This table covers 13 point defects in crystals that contain gallium. It shows the defect formation energy and gap between filled and empty levels of each. The values were computed with PBEsol, using ABINIT.

```
crystal,crystal structure,defect,defect formation energy (eV),gap between filled and empty levels (eV)
Ga5As4P,R3m,"Ga vacancy (site 4 of 5), cell of 29 atoms",3.14,0.000
Ga2InP3,Imm2,"Ga vacancy, cell of 29 atoms",4.30,0.000
GaIn2N3,P3m1,"In-on-Ga antisite (site 2 of 2), cell of 36 atoms",0.72,0.000
AlGaAsP,Pmm2,"As-on-Al antisite (site 3 of 3), cell of 24 atoms",2.48,0.000
GaAlSb2,Pm,"Al vacancy (site 1 of 3), cell of 23 atoms",2.11,0.000
GaBP2,R3m,"P-on-B antisite, cell of 28 atoms",1.28,0.378
Ga3InAs2P2,Pm,"Ga-on-In antisite (next to 4 As), cell of 32 atoms",-0.39,0.516
Al2GaIn2N5,R3m,"Al-on-In antisite (site 1 of 2), cell of 30 atoms",-3.27,0.778
Al6GaAs6P,Cm,"P-on-As antisite (site 6 of 6), cell of 28 atoms",-0.20,1.306
NaGaO2,R-3m,"O vacancy, cell of 27 atoms",5.30,2.063
AlGa3O6,Cm,"O vacancy (site 4 of 6), cell of 29 atoms",4.99,2.296
AlGa2BN4,Pm,"Al-on-Ga antisite (site 2 of 2), cell of 32 atoms",-1.72,2.575
Al3GaO6,Cm,"O vacancy (site 1 of 6), cell of 29 atoms",6.52,2.587
```

Knowing the defect formation energy does not help to predict the gap between filled and empty levels for these crystals. 3 crystals contain oxygen. Their mean gap between filled and empty levels is 2.315 eV. The mean for the others is 0.555 eV.

Each defect is neutral. Its energy assumes that atoms come from or go to the pure elements.